The mean nearest-neighbour distance, minimum direct gap and density of crystals of space group R-3m

I ran SCAN+rVV10 calculations in VASP for 16 crystals of space group R-3m, and the table below gives the mean nearest-neighbour distance, minimum direct gap and density that came out of them. I included the mean atomic mass, though it comes from the formula alone and not from the calculations.

```
crystal  mean nearest-neighbour distance (Å)  minimum direct gap (eV)  density (g/cm³)  mean atomic mass (u)
NaYO2                                 2.3336                      5.2            4.409                    36
MgCN2                                 1.4620                      5.1            2.511                    16
BaCN2                                 1.6224                      4.0            3.658                    44
ZnCN2                                 1.4588                      3.7            4.196                    26
YAgO2                                 2.0986                      3.4            5.831                    57
AlAgO2                                1.9567                      3.2            6.375                    42
YCuO2                                 1.9257                      3.0            5.035                    46
LaCuO2                                1.9553                      2.8            5.454                    59
YAuO2                                 2.0670                      2.8            8.094                    79
AlAgS2                                2.3529                      2.6            4.291                    50
AlAgSe2                               2.4739                      1.7            5.350                    73
HfSe2                                 2.6580                      1.7            7.248                   112
Al2CO                                 1.9430                      1.2            3.470                    20
Sn2SeS3                               2.5979                      1.0            4.730                    69
Pb2SeS                                2.9984                      0.5            7.947                   131
Bi2Te3                                3.1033                      0.3            7.768                   160
```

Bi2Te3 comes out with the largest mean nearest-neighbour distance in the table (3.1033 Å), and ZnCN2 with the smallest mean nearest-neighbour distance (1.4588 Å). The mean nearest-neighbour distance and the mean atomic mass broadly go together here, so that a larger mean nearest-neighbour distance usually comes with a higher mean atomic mass. An example that does not follow the pattern is NaYO2, whose mean nearest-neighbour distance of 2.3336 Å exceeds the 1.9553 Å of LaCuO2, while the mean atomic mass of NaYO2 (36 u) is lower than that of LaCuO2 (59 u).